**Point defects in crystals that contain zinc and their calculated maximum atomic spin moment and density of states near the Fermi level**

For 6 point defects in crystals that contain zinc, the maximum atomic spin moment and density of states near the Fermi level were calculated with PBE, using SIESTA 5.4.2. The results are given in the table below. The structures entering these calculations were taken from an earlier relaxation with PBEsol.

```
crystal,crystal structure,defect,max. spin moment of an atom (μB),DOS within 0.4 eV of the Fermi level (states/eV per atom)
Mg2ZnAuSn2,R3m,"Mn-doped, cell of 24 atoms",4.14,0.28
Mn2ZnTe3,P-3m1,"Zn-on-Te antisite (next to 6 Mn), cell of 24 atoms",4.01,0.49
Mg6ZnCrO8,P4/mmm,"N-doped, cell of 32 atoms",3.23,0.04
ZnRu2Si,P4/mmm,6.25% Fe,2.33,0.70
ZnNiSb,half-Heusler,"Fe-doped, cell of 24 atoms",1.84,0.44
CaZnNiP2,I-4m2,"Fe-doped, cell of 25 atoms",1.54,0.42
```

The highest density of states near the Fermi level in the table belongs to ZnRu2Si with 6.25% Fe, at 0.70 states/eV per atom, and the lowest to N-doped Mg6ZnCrO8, at 0.04 states/eV per atom. In this set of crystals, the density of states near the Fermi level does not follow the maximum atomic spin moment in any recognizable way.